### The minimum direct gap and volume per atom of crystals of space group R-3m

Here the calculated minimum direct gap and volume per atom are shown for 12 crystals of space group R-3m. The values come from LDA calculations carried out in the unnamed plane-wave code.

```json
[
  {"crystal": "MgCl2", "minimum direct gap (eV)": 5.37, "volume per atom (Å³)": 20.94},
  {"crystal": "Y2ScInN4", "minimum direct gap (eV)": 1.38, "volume per atom (Å³)": 12.74},
  {"crystal": "GaS", "minimum direct gap (eV)": 1.50, "volume per atom (Å³)": 20.63},
  {"crystal": "Na2BrCl", "minimum direct gap (eV)": 4.16, "volume per atom (Å³)": 22.28},
  {"crystal": "LiCoO2", "minimum direct gap (eV)": 1.03, "volume per atom (Å³)": 7.59},
  {"crystal": "GaCuO2", "minimum direct gap (eV)": 1.91, "volume per atom (Å³)": 10.53},
  {"crystal": "LaCuO2", "minimum direct gap (eV)": 2.35, "volume per atom (Å³)": 17.21},
  {"crystal": "Mg6As3P", "minimum direct gap (eV)": 0.79, "volume per atom (Å³)": 22.12},
  {"crystal": "Al4C3", "minimum direct gap (eV)": 2.00, "volume per atom (Å³)": 11.20},
  {"crystal": "ScAlN2", "minimum direct gap (eV)": 2.45, "volume per atom (Å³)": 9.49},
  {"crystal": "Li2BrCl", "minimum direct gap (eV)": 5.09, "volume per atom (Å³)": 17.01},
  {"crystal": "MgZnO2", "minimum direct gap (eV)": 2.49, "volume per atom (Å³)": 9.17}
]
```

In this table, the minimum direct gap and the volume per atom show no clear relation to each other. Taken together, the 3 crystals in the table that contain chlorine have a mean minimum direct gap of 4.87 eV. For the other crystals, the mean is 1.77 eV.